Computed work function and density of states near the Fermi level for films that contain carbon

This report covers 6 films that contain carbon. Their work function and density of states near the Fermi level were obtained from vdW-DF-C09 calculations carried out in SIESTA and are given in the following table. All calculations start from structures that had previously been relaxed with PBEsol.

```
crystal,crystal structure,film,work function (eV),DOS within 0.2 eV of the Fermi level (states/eV per atom)
Si5C3(010),Cm,4.8 Å,4.664,0.113
TaNb3V2C6(100),C2/m,9.2 Å,4.136,0.455
TaC(110),rock salt,6.3 Å,4.077,0.349
HfNb2CN2(10-10),P-3m1,5.5 Å,3.951,0.481
Ti2Mo2CN(100),I-4m2,8.4 Å,3.603,0.725
Hf4Al2CN(11-20),P-3m1,8.0 Å,2.911,0.605
```

On the whole, density of states near the Fermi level and work function move in opposite directions across the table, although individual crystals depart from this. One departure from the trend concerns TaNb3V2C6(100) and TaC(110). With a density of states near the Fermi level of 0.455 states/eV per atom, TaNb3V2C6(100) lies above TaC(110) at 0.349 states/eV per atom, but its work function, 4.136 eV, is larger than that of TaC(110), 4.077 eV. Of the crystals in the table, Ti2Mo2CN(100) has the highest density of states near the Fermi level, at 0.725 states/eV per atom, and Si5C3(010) the lowest, at 0.113 states/eV per atom.